Films with (11-20) faces and their ionisation energy and band gap

For 13 films with (11-20) faces, the ionisation energy and band gap given below were obtained from PBEsol calculations carried out in GPAW. All values refer to crystal structures that had been relaxed with PBE in an earlier step.

```
crystal             crystal structure   film  ionisation energy (eV)  band gap (eV)
InAuSb2(11-20)                    R3m  6.8 Å                   4.146          0.184
Ga3Sb2As(11-20)                  P3m1  8.6 Å                   4.598          0.727
Cd2SeS(11-20)                    R-3m  7.9 Å                   5.267          0.209
Mg3TeSeS(11-20)                  P3m1  4.3 Å                   6.273          3.126
LiNbS3(11-20)                     R3c  6.3 Å                   6.120          1.106
Ga2PN(11-20)                     P3m1  7.1 Å                   5.377          1.039
Bi(11-20)                        R-3m  6.9 Å                   4.324          0.206
NaBiF4(11-20)                    R-3m  8.2 Å                   6.659          4.259
GeTe(11-20)                       R3m  8.4 Å                   4.722          0.752
MgCd3Te2Se2(11-20)               P3m1  6.8 Å                   5.645          1.807
MgBeO2(11-20)                    P3m1  7.6 Å                   5.383          3.404
ScGaN2(11-20)                    P3m1  5.1 Å                   4.459          1.489
InN(11-20)                   wurtzite  5.4 Å                   5.277          0.368
```

Ionisation energy and band gap are positively correlated in this set: crystals whose ionisation energy is higher mostly have a larger band gap. The trend does not hold for InN(11-20) and ScGaN2(11-20). Although the ionisation energy of InN(11-20), 5.277 eV, is higher than that of ScGaN2(11-20), 4.459 eV, the band gap of InN(11-20) (0.368 eV) is smaller than that of ScGaN2(11-20) (1.489 eV). Among these crystals, NaBiF4(11-20) has the highest ionisation energy (6.659 eV) and InAuSb2(11-20) the lowest ionisation energy (4.146 eV).